Calculated density, mean nearest-neighbour distance and band gap of crystals of space group Imm2 that contain tellurium

Consider the following 7 crystals of space group Imm2 that contain tellurium. Their density, mean nearest-neighbour distance and band gap were calculated using the unnamed plane-wave code at the HSE06 level, and the results are given in the table. Unlike the other columns, the mean atomic mass needs no calculation beyond the formula itself.

```
crystal      density (g/cm³)  mean nearest-neighbour distance (Å)  mean atomic mass (u)  band gap (eV)
Cd4HgTe4Se              6.04                                 2.77                   124          1.002
Mg2CdHg2Te5             5.75                                 2.81                   120          1.363
Cu2GeTe3                5.95                                 2.58                    97          0.000
Zn4CdTe4Se              5.53                                 2.60                    96          1.902
Zn4CdTeSe4              5.35                                 2.52                    82          1.555
Ag2GeTeS2               5.20                                 2.39                    80          0.995
Zn4BeTe2Se3             5.26                                 2.48                    76          2.134
```

Of all the crystals listed, Mg2CdHg2Te5 has the largest mean nearest-neighbour distance (2.81 Å) and Ag2GeTeS2 the smallest (2.39 Å). The mean nearest-neighbour distance and the mean atomic mass broadly rise together: the crystals with a larger mean nearest-neighbour distance are, for the most part, those with a higher mean atomic mass. This does not hold for every pair. Although the mean nearest-neighbour distance of Mg2CdHg2Te5 (2.81 Å) is larger than that of Cd4HgTe4Se (2.77 Å), the mean atomic mass of Mg2CdHg2Te5 is lower: 120 u against 124 u.